**Calculated surface energy, maximum atomic spin moment and work function of films with (11-20) faces that contain oxygen**

The values in the table were not taken from experiment but calculated with PBE in VASP: they gave the surface energy, maximum atomic spin moment and work function of 8 films with (11-20) faces that contain oxygen.

```
crystal           crystal structure    film  surface energy (J/m²)  max. spin moment of an atom (μB)  work function (eV)
EuMnO2(11-20)                  R-3m   3.4 Å                    0.6                              6.55                 2.2
La2ScFeO6(11-20)              P-6m2   5.7 Å                    0.6                              3.49                 2.7
PrCuO2(11-20)                  R-3m   3.7 Å                    0.6                              1.88                 2.8
TiAlO3(11-20)                   R-3   7.4 Å                    1.4                              0.97                 3.6
MgNiO2(11-20)                  R-3m   6.0 Å                    1.8                              1.47                 4.2
EuCuO2(11-20)                  R-3m   3.7 Å                    0.6                              6.17                 4.3
BaMnO3(11-20)              P6_3/mmc  11.5 Å                    0.7                              2.68                 4.4
FeCuSeO(11-20)                 P3m1   3.5 Å                    0.2                              3.24                 5.3
```

In this table, the maximum atomic spin moment and the work function showed no clear relation to each other. The largest work function in the table belonged to FeCuSeO(11-20), at 5.3 eV, while EuMnO2(11-20) had the smallest work function, at 2.2 eV.